For 12 crystals of space group P-4m2 that contain antimony, I give the formation energy, density and lattice parameter a below. These are calculated values, obtained with r2SCAN as implemented in the unnamed plane-wave code. Mean atomic masses come from the chemical formulas and are not part of the computed results.

| crystal | formation energy (eV/atom) | density (g/cm³) | a (Å) | mean atomic mass (u) |
|---|---|---|---|---|
| La2AgAuSb4 | -0.8676 | 8.338 | 4.4245 | 133.7 |
| La2CdNiSb4 | -0.7856 | 7.420 | 4.3732 | 117.0 |
| La2GaNiSb4 | -0.7442 | 7.276 | 4.4187 | 111.7 |
| La2InNiSb4 | -0.7313 | 7.371 | 4.3850 | 117.3 |
| Zr2AlSb3 | -0.6516 | 6.999 | 3.9394 | 95.8 |
| Ca2AgAuSb4 | -0.5523 | 7.143 | 4.4542 | 109.0 |
| In2Au2SnSb | -0.1332 | 9.608 | 4.7154 | 144.0 |
| In2Cu2SnSb | 0.0158 | 7.580 | 4.5351 | 99.5 |
| V2AgSb3 | 0.0231 | 7.996 | 3.8336 | 95.8 |
| Ni3Cu3Sb2 | 0.0236 | 9.483 | 3.7557 | 76.3 |
| In2Ag2SnSb | 0.0348 | 7.555 | 4.7515 | 114.3 |
| Fe3Cu3Sb2 | 0.2001 | 8.648 | 3.8709 | 75.2 |

I find the largest lattice parameter a for In2Ag2SnSb (4.7515 Å) and the smallest for Ni3Cu3Sb2 (3.7557 Å). The lattice parameter a and the mean atomic mass tend to rise together in this table.

I note an exception in In2Cu2SnSb and La2CdNiSb4. The lattice parameter a is 4.5351 Å for In2Cu2SnSb and 4.3732 Å for La2CdNiSb4, and the mean atomic mass is 99.5 u and 117.0 u, so the mean atomic mass of In2Cu2SnSb is lower. The tendency also fails for Ca2AgAuSb4 and La2InNiSb4. I get 4.4542 Å and 4.3850 Å for the lattice parameter a, so Ca2AgAuSb4 has the larger lattice parameter a, but I get 109.0 u and 117.3 u for the mean atomic mass, so its mean atomic mass is lower. Replacing one element by the next in its group does not move the lattice parameter a in a single direction: In2Cu2SnSb 4.5351 Å, In2Ag2SnSb 4.7515 Å, In2Au2SnSb 4.7154 Å.